Using VASP 6.6.1 at the r2SCAN level, we calculated the minimum direct gaps of 8 crystals that contain caesium. The values are listed below. Each crystal structure was first relaxed with LDA, and the calculations were then performed on the relaxed structures. The mean atomic mass is not a result of the calculations. It follows directly from the chemical formula.

| crystal | minimum direct gap (eV) | mean atomic mass (u) |
|---|---|---|
| CsCl (CsCl type) | 5.756 | 84 |
| Cs4BrCl3 (Pmmm) | 5.314 | 90 |
| Cs2CdSe2O6 (R-3m) | 4.820 | 57 |
| Cs2RbTaO8 (I-42m) | 4.391 | 55 |
| Cs2SnCl6 (Fm-3m) | 3.041 | 66 |
| Cs4WSeO6 (P3) | 2.840 | 74 |
| Cs2Nb2I3Br3 (Amm2) | 1.073 | 107 |
| CsLuNiO3 (Imm2) | 0.692 | 69 |

The largest minimum direct gap here is that of CsCl, 5.756 eV, and the smallest is found for CsLuNiO3, 0.692 eV. In this table there is no clear relation between the minimum direct gap and the mean atomic mass. The mean minimum direct gap is 4.704 eV among the 3 crystals that contain chlorine and 2.763 eV among the remainder.